Calculated maximum atomic spin moments for crystals that contain chromium

The table below covers 9 crystals that contain chromium. The maximum atomic spin moments in it were calculated with rSCAN, using GPAW. One thing to keep in mind: the structures were relaxed beforehand with a different method, PBE. You get the mean atomic mass straight from the formula, so it isn't a calculated result.

| crystal | structure | max. spin moment of an atom (μB) | mean atomic mass (u) |
|---|---|---|---|
| CrFe3O6 | R3 | 3.950 | 31.55 |
| Cr2F5 | C2/c | 3.478 | 28.43 |
| Cr4InCuS8 | F-43m | 2.831 | 45.92 |
| Cr4GaCuS8 | F-43m | 2.817 | 42.70 |
| K6CrIrF12 | R-3m | 2.746 | 35.34 |
| K6CrRhF12 | R-3m | 2.746 | 30.87 |
| Cr2AsP | P-6m2 | 2.640 | 52.47 |
| Hf2CrN3 | P-3m1 | 2.281 | 75.17 |
| TiCr2Ge6 | C222 | 2.227 | 65.29 |

There's a tendency here in the other direction. Where the mean atomic mass is higher, the maximum atomic spin moment is usually smaller. Not every crystal fits, though. Cr4InCuS8 has a mean atomic mass of 45.92 u against 30.87 u for K6CrRhF12, but its maximum atomic spin moment, at 2.831 μB, is larger than the 2.746 μB of K6CrRhF12. The maximum atomic spin moment spans from 2.227 μB for TiCr2Ge6 up to 3.950 μB for CrFe3O6.